# Computed band gap, effective hole mass and effective electron mass of selected crystals that contain aluminium

Calculations were carried out with VASP 6.6.1 at the PBE level for 11 crystals that contain aluminium. The band gap, effective hole mass and effective electron mass obtained are listed below. All structures had been relaxed previously, using PBEsol.

| crystal | structure | band gap (eV) | hole mass (mₑ) | electron mass (mₑ) |
|---|---|---|---|---|
| Al3InO6 | R3 | 3.777 | 2.15 | 0.4 |
| MgZnAl4O8 | F-43m | 4.466 | 1.09 | 0.4 |
| LaAl2BiO6 | P4_2/mcm | 2.934 | 1.06 | 0.5 |
| LaAl2BiO6 | P4/nbm | 2.988 | 1.03 | 0.6 |
| AlInS3 | Cm | 1.583 | 1.03 | 0.2 |
| LaY3Al4O12 | Im-3m | 3.033 | 0.78 | 0.5 |
| HfAl2PbO6 | I-42m | 2.413 | 0.75 | 1.0 |
| Al2Ga3InAsN5 | P3 | 1.373 | 0.70 | 0.2 |
| AlGaCdS4 | I-4 | 2.491 | 0.52 | 0.2 |
| AlGaInN3 | Cc | 1.725 | 0.47 | 0.2 |
| Al2Ga3Sb3P2 | Imm2 | 0.385 | 0.15 | 0.1 |

A tendency is observed for the band gap to be larger where the effective hole mass is larger. Not every pair fits. For AlInS3 the effective hole mass is 1.03 mₑ and the band gap is 1.583 eV. For AlGaCdS4 they are 0.52 mₑ and 2.491 eV. The band gap of AlInS3 is smaller, although its effective hole mass is larger. The mean effective hole mass is 0.46 mₑ for the 4 crystals that contain gallium and 1.13 mₑ for those that do not. The largest effective hole mass in the table is found for Al3InO6 (2.15 mₑ), and the smallest for Al2Ga3Sb3P2 (0.15 mₑ). Band gaps obtained with PBE usually fall below the measured values.